# Results for films with (110) faces: band gap, mean nearest-neighbour distance and ionisation energy

The table lists the band gap, mean nearest-neighbour distance and ionisation energy of 12 films with (110) faces, calculated with PBEsol in Quantum ESPRESSO.

| crystal | crystal structure | film | band gap (eV) | mean nearest-neighbour distance (Å) | ionisation energy (eV) |
|---|---|---|---|---|---|
| YSc4N5(110) | I4/m | 15.3 Å | 0.24 | 2.15 | 3.897 |
| HgS(110) | zinc blende | 10.4 Å | 0.46 | 2.50 | 5.500 |
| ZnSnSb2(110) | I-42d | 4.4 Å | 0.49 | 2.65 | 4.807 |
| InSb(110) | zinc blende | 13.8 Å | 0.50 | 2.81 | 4.527 |
| MgS(110) | rock salt | 5.5 Å | 0.76 | 2.54 | 4.713 |
| Pb3SeS2(110) | I4/mmm | 11.9 Å | 1.00 | 2.76 | 4.402 |
| Ga5B2N7(110) | – | 11 Å, B at the surface | 1.31 | 1.77 | 6.255 |
| CsRbNiF6(110) | F-43m | 9.2 Å | 1.52 | 2.05 | 7.532 |
| CdZnS2(110) | I-42d | 4.0 Å | 2.37 | 2.30 | 6.064 |
| ScTaO4(110) | I4_1md | 9.5 Å | 3.71 | 1.92 | 7.753 |
| Rb2ICl(110) | P4/mmm | 5.8 Å | 3.79 | 3.34 | 5.368 |
| SrF2(110) | fluorite | 16.3 Å | 5.61 | 2.45 | 6.518 |

A larger band gap is, for the most part, accompanied by a higher ionisation energy. Pb3SeS2(110) and HgS(110) depart from this pattern. The band gap is larger for Pb3SeS2(110) (1.00 eV) than for HgS(110) (0.46 eV), yet the ionisation energy of Pb3SeS2(110), at 4.402 eV, is lower than the 5.500 eV found for HgS(110).